### Change in volume per atom and maximum gap near the Fermi level of lanthanum-doped crystals

The table below lists the change in volume per atom and maximum gap near the Fermi level of 18 lanthanum-doped crystals, all calculated with PBEsol in the unnamed plane-wave code.

| crystal | crystal structure | defect | change in volume (%) | max. gap near the Fermi level (eV) |
|---|---|---|---|---|
| ThPdSn | half-Heusler | La-doped, cell of 24 atoms | 0.2 | 0.330 |
| ThPtSn | half-Heusler | La-doped, cell of 24 atoms | 0.2 | 0.667 |
| Ca5P8 | C2/m | La-doped, cell of 26 atoms | 0.4 | 0.852 |
| Hf3N4 | I-43d | La-doped, cell of 28 atoms | 4.0 | 0.943 |
| MoO3 | P2_1/c | La-doped, cell of 32 atoms | 9.0 | 0.987 |
| Mg2Zn3CdO6 | Cm | La-doped, cell of 36 atoms | 4.2 | 1.040 |
| MgZnO2 | P4/mmm | La-doped, cell of 32 atoms | 7.8 | 1.247 |
| MgZn2O3 | Cm | La-doped, cell of 36 atoms | 4.3 | 1.312 |
| Ca2NbBiO6 | Amm2 | La-doped, cell of 40 atoms | 2.0 | 1.412 |
| BaSrTi2O6 | Cm | La-doped, cell of 40 atoms | -0.6 | 2.037 |
| TiO2 | I4_1/amd | La-doped, cell of 30 atoms | 7.1 | 2.113 |
| SrTiO3 | I4/mcm | La-doped, cell of 40 atoms | 0.2 | 2.183 |
| YCuO2 | R-3m | La-doped, cell of 28 atoms | 2.4 | 2.549 |
| CaHf2PbO6 | Imm2 | La-doped, cell of 40 atoms | 1.0 | 3.282 |
| ZrHf2TiO8 | P-42m | La-doped, cell of 48 atoms | 2.9 | 3.323 |
| ScNbO4 | P2/c | La-doped, cell of 24 atoms | 4.0 | 3.470 |
| Sc2O3 | C2/m | La-doped, cell of 30 atoms | 4.3 | 3.613 |
| ThSiO4 | I4_1/amd | La-doped, cell of 48 atoms | 0.5 | 4.980 |

The change in volume per atom ranges from -0.6 % for La-doped BaSrTi2O6 up to 9.0 % for La-doped MoO3. The change in volume per atom and the maximum gap near the Fermi level do not appear to be related in any clear way for these crystals. A mean change in volume per atom of 0.3 % is found for the 3 crystals that contain thorium, against 3.5 % for all the others.